### Crystals of space group C2 and their formation energy and minimum direct gap

We use ABINIT with PBEsol to calculate the formation energy and minimum direct gap of 12 crystals of space group C2. The table shows the results. The formula of each crystal fixes its mean atomic mass, so this column is not a result of the calculations.

\begin{tabular}{lrrr}
\hline
crystal & mean atomic mass (u) & formation energy (eV/atom) & minimum direct gap (eV) \\
\hline
NaCuH2O2 & 20 & -0.97 & 2.226 \\
Li4YNbO6 & 25 & -2.64 & 3.495 \\
ScGaSi2O7 & 26 & -2.82 & 4.176 \\
Si3SnO8 & 28 & -2.46 & 3.545 \\
Zr3Si3N8 & 34 & -1.29 & 1.552 \\
Ge3SnO8 & 39 & -1.56 & 2.765 \\
HfTi2O6 & 41 & -3.10 & 3.978 \\
WGe3O8 & 44 & -1.55 & 1.041 \\
HfTiO4 & 48 & -3.35 & 2.810 \\
Sc4Te3Se3 & 80 & -1.31 & 0.751 \\
Ga4Te3Se3 & 90 & -0.36 & 0.520 \\
Bi4Te3Se3 & 146 & -0.18 & 0.526 \\
\hline
\end{tabular}

The highest formation energy we find is that of Bi4Te3Se3, -0.18 eV/atom, and the lowest formation energy is that of HfTiO4, -3.35 eV/atom. Crystals with a higher formation energy tend to have a smaller minimum direct gap.

The trend breaks for NaCuH2O2 and WGe3O8. Although the formation energy of NaCuH2O2 is higher (-0.97 eV/atom, compared with -1.55 eV/atom for WGe3O8), the minimum direct gap of NaCuH2O2 is larger (2.226 eV, compared with 1.041 eV). For the formation energy, we find a mean of -0.62 eV/atom among the 3 crystals that contain selenium and a mean of -2.19 eV/atom among the others.